Listed below are 13 films with (11-20) faces with their surface energy, electron affinity, band gap and mean nearest-neighbour distance, as computed with r2SCAN in VASP.

```
crystal            crystal structure    film  surface energy (J/m²)  electron affinity (eV)  band gap (eV)  mean nearest-neighbour distance (Å)
In5As4P(11-20)                   R3m   8.6 Å                  0.579                    3.96           1.24                               2.5977
AlInSbP(11-20)                   R3m  10.7 Å                  0.642                    4.14           1.10                               2.4694
Ga5Sb2As2P(11-20)                R3m   8.2 Å                  0.559                    3.93           1.13                               2.4677
ZnCdSe2(11-20)                  P3m1   8.3 Å                  0.294                    3.90           2.21                               2.4635
NaS(11-20)                  P6_3/mmc   8.9 Å                  0.460                    2.40           1.79                               2.4491
Al5SbAs3P(11-20)                 R3m   4.0 Å                  0.625                    3.62           2.25                               2.3847
In3AsPN(11-20)                  P3m1   7.9 Å                  0.442                    4.46           0.84                               2.3419
Al2PN(11-20)                     R3m   5.2 Å                  0.885                    4.16           1.23                               1.9610
InGaZnO4(11-20)                  R3m   6.6 Å                  1.222                    4.41           2.10                               1.9374
Al2CO(11-20)                   P-6m2   3.5 Å                  1.272                    3.13           2.55                               1.8904
ScAlN2(11-20)                   P3m1   5.0 Å                  1.732                    2.27           2.08                               1.8894
KAsF6(11-20)                     R-3   3.7 Å                  0.128                    3.12           6.78                               1.8621
NaCNO(11-20)                     R3m   5.2 Å                  0.278                    1.18           5.05                               1.4726
```

- The band gap tends to fall as the electron affinity rises across the table.
- Contrary to this tendency, the band gap of InGaZnO4(11-20) (2.10 eV) is larger than that of Ga5Sb2As2P(11-20) (1.13 eV), even though the electron affinity of InGaZnO4(11-20) (4.41 eV) is larger than that of Ga5Sb2As2P(11-20) (3.93 eV).
- The tendency is also not followed by ZnCdSe2(11-20) relative to NaS(11-20): with a larger electron affinity (3.90 eV as opposed to 2.40 eV), ZnCdSe2(11-20) has a larger band gap (2.21 eV as opposed to 1.79 eV).
- The band gap is largest for KAsF6(11-20), at 6.78 eV, and smallest for In3AsPN(11-20), at 0.84 eV.